## Films with (11-20) faces: calculated ionisation energy and band gap

For 13 films with (11-20) faces, the table reports the ionisation energy and band gap. All entries come from HSE06 calculations that we run in VASP. The crystal structures come from a prior relaxation with PBEsol.

```
crystal            crystal structure             film  ionisation energy (eV)  band gap (eV)
Si(11-20)                   P6_3/mmc  3.8 Å, H-capped                    6.15           3.90
MgZnHgTe3(11-20)                P3m1            4.5 Å                    5.87           2.82
Si2GeSn(11-20)                   R3m  4.1 Å, H-capped                    5.42           2.78
AlIn2Sb2As(11-20)               P3m1            4.4 Å                    5.40           1.96
HgCdTe2(11-20)                  P3m1            9.2 Å                    5.67           1.88
Mg3Te2S(11-20)                 P-3m1            8.0 Å                    5.37           1.87
HgSe(11-20)                 wurtzite            6.5 Å                    6.03           1.81
Pb2SeS(11-20)                   R-3m            8.5 Å                    5.03           1.79
Al2AsP(11-20)                    R3m            9.9 Å                    5.96           1.49
Ge2SnS3(11-20)                  P3m1            7.7 Å                    5.07           1.41
Al3Sb2As(11-20)                 P3m1           10.6 Å                    5.40           1.12
Al4C3(11-20)                    R-3m            5.0 Å                    5.07           0.89
ZrSiC2(11-20)                    R3m            4.9 Å                    3.84           0.46
```

- Of all entries, Si(11-20) shows the largest band gap, at 3.90 eV, while ZrSiC2(11-20) shows the smallest band gap, at 0.46 eV.
- The ionisation energy and the band gap follow a common trend: where the ionisation energy is higher, the band gap is usually larger too.
- Al2AsP(11-20) and AlIn2Sb2As(11-20) illustrate a departure: the ionisation energy is 5.96 eV for Al2AsP(11-20) and 5.40 eV for AlIn2Sb2As(11-20), but the band gap of Al2AsP(11-20) (1.49 eV) is smaller than that of AlIn2Sb2As(11-20) (1.96 eV).
- Although the ionisation energy of Si2GeSn(11-20) (5.42 eV) is close to that of Al3Sb2As(11-20) (5.40 eV), their band gap differs clearly, at 2.78 eV and 1.12 eV.